Sheets that contain phosphorus: mean nearest-neighbour distance and band gap

Here are 12 sheets that contain phosphorus with their mean nearest-neighbour distance and band gap. The values come from PBE calculations run in GPAW 26.7.0.

\begin{tabular}{lrr}
\hline
crystal & mean nearest-neighbour distance (Å) & band gap (eV) \\
\hline
NbPbPCl & 2.5582 & 0.0 \\
Fe2AsPTe6 & 2.5071 & 0.0 \\
VPbPCl & 2.4826 & 0.0 \\
TaPbPCl & 2.5600 & 0.0 \\
WPBr & 2.5226 & 0.3 \\
TaNbIn2P4Cl4 & 2.4904 & 0.4 \\
AgBiP2Se6 & 2.3496 & 1.4 \\
Ge6As5P & 2.4534 & 1.4 \\
B4P3N & 1.6504 & 1.5 \\
GeP & 2.3685 & 1.6 \\
Si4Ge2As3P3 & 2.3470 & 1.7 \\
Si2GeP3 & 2.2995 & 1.8 \\
\hline
\end{tabular}

There is a rough inverse trend. A larger band gap usually comes with a smaller mean nearest-neighbour distance. WPBr and VPbPCl go against this. WPBr has the larger band gap of the two (0.3 eV against 0.0 eV), yet its mean nearest-neighbour distance is larger: 2.5226 Å against 2.4826 Å. The largest mean nearest-neighbour distance belongs to TaPbPCl (2.5600 Å), the smallest to B4P3N (1.6504 Å).